# Computed values for films with (010) faces: mean nearest-neighbour distance, work function and surface energy

For 11 films with (010) faces, the mean nearest-neighbour distance, work function and surface energy were calculated with r2SCAN, using the unnamed plane-wave code, and are collected in the table below.

```
crystal         crystal structure    film  mean nearest-neighbour distance (Å)  work function (eV)  surface energy (J/m²)
IrSnSe(010)                P2_1/c   9.5 Å                                2.477                 4.6                   1.18
WP2(010)                     C2/m   9.4 Å                                2.384                 4.9                   1.88
TaWSi4(010)                  Cmmm   4.0 Å                                2.495                 4.5                   2.37
NiIrSi2(010)               Pmc2_1   6.0 Å                                2.278                 4.8                   2.90
InMoO4(010)                  Cmmm  13.6 Å                                1.982                 4.9                   0.78
Sc2Pt3Si2(010)               Pbam   4.3 Å                                2.516                 3.8                   1.88
TiSi2(010)                   Immm  15.4 Å                                2.609                 4.4                   1.93
Ba6NO3F2(010)                C2/m  11.7 Å                                2.605                 2.4                   0.41
NiCu2(010)                   Immm   3.5 Å                                2.416                 4.9                   2.03
HfVSi4(010)                  Amm2   7.1 Å                                2.463                 4.7                   1.73
NiPdSiGe(010)              Pmc2_1  17.8 Å                                2.354                 4.2                   1.71
```

Crystals with a larger work function tend to have a smaller mean nearest-neighbour distance, though not without exception. The trend does not hold for IrSnSe(010) and NiPdSiGe(010). Although IrSnSe(010) has the larger work function, 4.6 eV compared with 4.2 eV, its mean nearest-neighbour distance of 2.477 Å is larger than that of NiPdSiGe(010), 2.354 Å. No crystal in the table has a mean nearest-neighbour distance above that of TiSi2(010), which is 2.609 Å, and none has one below that of InMoO4(010), which is 1.982 Å.